# The electron affinity and band gap of films that contain indium

Below are 7 films that contain indium. For each, the electron affinity and band gap were calculated. The calculations used HSE06 in VASP. The geometries were not relaxed in these runs. They had been relaxed with LDA before.

| crystal | crystal structure | film | electron affinity (eV) | band gap (eV) |
|---|---|---|---|---|
| ScInN2(110) | P4/mmm | 9.0 Å | 3.118 | 1.086 |
| GaInAsP(11-20) | R3m | 8.1 Å | 3.643 | 1.833 |
| InN(10-10) | wurtzite | 9.1 Å | 4.529 | 1.039 |
| InCuTe2(110) | I-42d | 4.3 Å | 3.500 | 1.753 |
| InGaZnO4(11-20) | R3m | 4.9 Å | 4.026 | 2.660 |
| Sc2InN3(11-20) | P3m1 | 6.9 Å | 2.390 | 2.291 |
| InTlSe2(101) | I4/mcm | 7.6 Å | 3.364 | 1.820 |

In band gap, InGaZnO4(11-20) leads the table with 2.660 eV. InN(10-10) comes last with 1.039 eV. Sorting by the electron affinity does not sort the band gap in any clear way.